For 16 crystals that contain phosphorus, the table gives the volume per atom and static permittivity as calculated with PBEsol using the unnamed code.

| crystal | volume per atom (Å³) | static relative permittivity |
|---|---|---|
| Al3GaAsP3 (Cm) | 20.95 | 11.36 |
| AlGa3AsP3 (Cm) | 20.80 | 12.62 |
| Al2InP3 (P3m1) | 22.01 | 11.44 |
| Li2CuPS4 (I-4) | 18.25 | 8.26 |
| Cs2Ca2AsP (P4mm) | 34.53 | 12.69 |
| Al2Ga2AsP3 (Cm) | 20.87 | 11.94 |
| Al3GaP4 (P-43m) | 20.39 | 11.07 |
| AlInP2 (Pmc2_1) | 22.73 | 11.92 |
| AlBP2 (R3m) | 15.82 | 11.04 |
| Al2AsP (P3m1) | 21.62 | 11.11 |
| Na2CuPS4 (I-4) | 20.46 | 14.33 |
| BP (zinc blende) | 11.54 | 9.43 |
| CuPN2 (I-42d) | 9.46 | 11.06 |
| AlPO4 (I-4) | 15.65 | 3.83 |
| Al2GaAsP2 (Imm2) | 21.14 | 11.71 |
| AlP (zinc blende) | 20.46 | 10.51 |

The volume per atom and the static permittivity mostly rise together across the table. Al2InP3 runs against this: its volume per atom is larger than that of Na2CuPS4 (22.01 Å³ against 20.46 Å³), yet its static permittivity is lower (11.44 against 14.33). The tendency also fails for Li2CuPS4 compared with CuPN2. Although Li2CuPS4 has a larger volume per atom, 18.25 Å³ against 9.46 Å³, its static permittivity is lower: 8.26 against 11.06. Na2CuPS4 has the highest static permittivity in the table (14.33). The lowest belongs to AlPO4 (3.83). The volume per atom hardly separates AlBP2 from AlPO4 (15.82 Å³ against 15.65 Å³), while the static permittivity does (11.04 against 3.83).